Calculations with PET-OMAD-S in UPET 0.3.1 have now been completed for 10 crystals of the NiAs type, and the table presents the resulting density, lattice parameter c, mean nearest-neighbour distance and formation energy.

| crystal | density (g/cm³) | c (Å) | mean nearest-neighbour distance (Å) | formation energy (eV/atom) |
|---|---|---|---|---|
| SiPb | 7.905 | 7.2148 | 2.920 | 0.54 |
| CuBi | 10.920 | 5.0794 | 2.675 | 0.09 |
| GeTe | 6.356 | 7.1159 | 2.970 | -0.03 |
| CuSn | 8.293 | 4.9780 | 2.585 | -0.06 |
| BaGe | 5.010 | 9.6365 | 3.371 | -0.08 |
| IrSn | 13.478 | 5.5986 | 2.688 | -0.22 |
| RhB | 9.532 | 4.1115 | 2.119 | -0.44 |
| TiGe | 5.758 | 6.4077 | 2.596 | -0.46 |
| PdSi | 7.260 | 5.4046 | 2.492 | -0.47 |
| TiTe | 7.114 | 7.2205 | 2.761 | -0.69 |

Of the crystals in the table, BaGe has the largest mean nearest-neighbour distance, at 3.371 Å, and RhB the smallest, at 2.119 Å. Where the lattice parameter c is larger, the mean nearest-neighbour distance is usually larger too. This does not hold for TiTe and GeTe. The lattice parameter c is 7.2205 Å for TiTe and 7.1159 Å for GeTe, while the mean nearest-neighbour distance is 2.761 Å and 2.970 Å, so the mean nearest-neighbour distance of TiTe is smaller.